The table below lists the formation energy, maximum zone-centre phonon frequency without LO shift and bulk modulus of 8 crystals of space group P-6m2, all calculated with PBE+D3(BJ) in the unnamed code.

| crystal | formation energy (eV/atom) | max. phonon at Γ, no LO shift (cm⁻¹) | bulk modulus (GPa) |
|---|---|---|---|
| WMo3S8 | −1.0022 | 468.46 | 62.39 |
| WSeS | −0.7492 | 424.05 | 61.50 |
| TaNbW2Se4S4 | −0.8770 | 400.88 | 58.06 |
| Ga2SeS | −0.6371 | 339.80 | 32.51 |
| GaTlS2 | −0.4133 | 321.00 | 30.14 |
| ZrW3Se8 | −0.6638 | 293.50 | 50.76 |
| Ga2TeSe | −0.4073 | 291.88 | 28.61 |
| InSe | −0.4781 | 222.84 | 27.04 |

Of all crystals in the table, WMo3S8 has the highest maximum zone-centre phonon frequency without LO shift (468.46 cm⁻¹) and InSe the lowest maximum zone-centre phonon frequency without LO shift (222.84 cm⁻¹). On the whole, the bulk modulus and the maximum zone-centre phonon frequency without LO shift go up together: a higher bulk modulus tends to come with a higher maximum zone-centre phonon frequency without LO shift. The trend breaks for ZrW3Se8 and Ga2SeS. ZrW3Se8 has a bulk modulus of 50.76 GPa and Ga2SeS one of 32.51 GPa, yet the maximum zone-centre phonon frequency without LO shift is 293.50 cm⁻¹ for ZrW3Se8 and 339.80 cm⁻¹ for Ga2SeS, so lower for ZrW3Se8. Averaged over the 5 crystals that contain sulfur, the maximum zone-centre phonon frequency without LO shift is 390.84 cm⁻¹. For the rest it is 269.41 cm⁻¹.